**Calculated density of states near the Fermi level and change in volume per atom of point defects in crystals that contain nickel**

Below are 14 point defects in crystals that contain nickel with their density of states near the Fermi level and change in volume per atom, as calculated in Quantum ESPRESSO with PBE.

```
crystal	crystal structure	defect	DOS within 0.4 eV of the Fermi level (states/eV per atom)	change in volume (%)
TiAlCoNi	P4mm	12.5% W	0.86	-1.33
NiSi	Pnma	25% Fe	0.31	-1.11
Al2NiRu	P4/mmm	Cu-doped, cell of 32 atoms	0.37	-0.43
CoNiCu	P3m1	25% Fe	0.98	0.76
FeNiSi4	R-3m	Cu-doped, cell of 24 atoms	0.30	1.36
NiSi2	fluorite	12.5% Cu	0.31	1.61
Ni	fcc	Pd-doped, cell of 27 atoms	1.52	1.90
LaNiBN	P4/nmm	25% F	0.48	2.52
MnNi2Sb	Heusler	25% Li	0.45	2.75
Ni2Ge	P6_3/mmc	16.7% Cd	0.61	2.79
Zr2Ni	I4/mcm	25% Pt	1.20	2.82
Al4NiPt	I422	25% Ag	0.42	2.89
CoNiSi4	R-3m	In-doped, cell of 24 atoms	0.25	3.48
Ti2NiPtSi4	Pm	12.5% Bi	0.63	6.99
```

Pd-doped Ni comes out with the highest density of states near the Fermi level, at 1.52 states/eV per atom, while In-doped CoNiSi4 has the lowest density of states near the Fermi level, at 0.25 states/eV per atom. We see no clear connection between the change in volume per atom and the density of states near the Fermi level here.